Calculated mean nearest-neighbour distance and minimum direct gap of crystals that contain phosphorus

This table lists 16 crystals that contain phosphorus together with their mean nearest-neighbour distance and minimum direct gap, each computed with PBE+D3 as implemented in Quantum ESPRESSO.

```
crystal     structure  mean nearest-neighbour distance (Å)  minimum direct gap (eV)
RbCaInP2        P-4m2                                2.865                    0.980
K2AuP            Cmcm                                2.841                    0.912
Ca3PCl3         Pm-3m                                2.829                    1.792
CaCd2P2         P-3m1                                2.681                    0.929
Na2AuP           Cmcm                                2.647                    0.338
NaZnP          P4/nmm                                2.617                    0.989
InP       zinc blende                                2.565                    0.534
Al4Sb3P         P-43m                                2.522                    0.998
GaIn2P3          Imm2                                2.435                    0.778
AlInP2           P3m1                                2.434                    1.365
AlP       zinc blende                                2.372                    3.205
AlP          wurtzite                                2.370                    2.409
BiPSe4           Cmcm                                2.316                    0.167
Al4P3N          P-43m                                2.126                    0.636
GaBPN           P-6m2                                1.852                    0.924
BiPO4            Cmcm                                1.697                    4.076
```

For the crystals listed, knowledge of the mean nearest-neighbour distance gives little indication of the minimum direct gap. The largest minimum direct gap in the table belongs to BiPO4 (4.076 eV), and the smallest to BiPSe4 (0.167 eV).